This table covers change in volume per atom, distance to the site's neighbours and substitution energy for 8 point defects in crystals that contain silicon. The numbers come from calculations. They were run in UPET with PET-OMAD-S.

| crystal | crystal structure | defect | change in volume (%) | mean distance to neighbours (Å) | substitution energy (eV) |
|---|---|---|---|---|---|
| Si5Sn3 | P1 | Sb-doped, cell of 32 atoms | 2.15 | 2.749 | 0.3 |
| Mo5Si3 | I4/mcm | Sb-doped, cell of 48 atoms | 1.44 | 2.653 | 3.1 |
| Ti8Si7Ge | C2/m | As-doped, cell of 32 atoms | 1.40 | 2.798 | 0.1 |
| GeSiC2 | R3m | Ga-doped, cell of 28 atoms | 1.02 | 2.045 | 0.8 |
| SiGe3 | R-3m | Al-doped, cell of 32 atoms | 0.71 | 2.429 | 0.3 |
| TiVSiGe | Pm | Ga-doped, −0.8% biaxial strain in the (010) plane, cell of 24 atoms | 0.12 | 2.743 | 0.0 |
| ZrNi2Si2 | I4/mmm | Hf-doped, cell of 25 atoms | -0.25 | 2.958 | 0.3 |
| ZrSiS | P4/nmm | Ti-doped, −2.4% biaxial strain in the (001) plane, cell of 24 atoms | -0.91 | 2.652 | 0.7 |

Sb-doped Si5Sn3 has the largest change in volume per atom in the table, at 2.15 %. Ti-doped ZrSiS has the smallest, at -0.91 %. Sort the crystals by change in volume per atom. The substitution energy then shows no clear order. Defects are treated as neutral. Any atom added or removed is exchanged with its pure element.